**Results for distance to the site's neighbours and change in volume per atom of point defects in crystals that contain nickel**

The distance to the site's neighbours and change in volume per atom of 7 point defects in crystals that contain nickel have been calculated with SevenNet-0, using SevenNet. The results are collected in the following table.

| crystal | crystal structure | defect | mean distance to neighbours (Å) | change in volume (%) |
|---|---|---|---|---|
| Ni | fcc | Ru-doped, cell of 27 atoms | 2.51 | 1.47 |
| AlNiF5 | Immm | Si-doped, cell of 28 atoms | 1.70 | 1.41 |
| Ni2B | I4/mcm | Cu-doped, cell of 24 atoms | 2.50 | 0.65 |
| CeNi2Ge2 | I4/mmm | 25% Ga | 2.42 | 0.25 |
| FeNi3 | Cu3Au type | Zn-doped, cell of 32 atoms | 2.51 | 0.18 |
| FeNi4Pt | P3m1 | 25% Li | 2.56 | -0.17 |
| Co2NiPt | Pmmm | 25% Zn | 2.59 | -1.13 |

Of all entries, Co2NiPt with 25% Zn has the largest distance to the site's neighbours, at 2.59 Å, while Si-doped AlNiF5 has the smallest, at 1.70 Å. A tendency is seen for the distance to the site's neighbours to fall as the change in volume per atom rises: a larger change in volume per atom mostly goes with a smaller distance to the site's neighbours. Against the trend, a larger change in volume per atom is found for Ru-doped Ni than for CeNi2Ge2 with 25% Ga (1.47 % and 0.25 %), whereas the distance to the site's neighbours of Ru-doped Ni is larger: 2.51 Å, compared with 2.42 Å.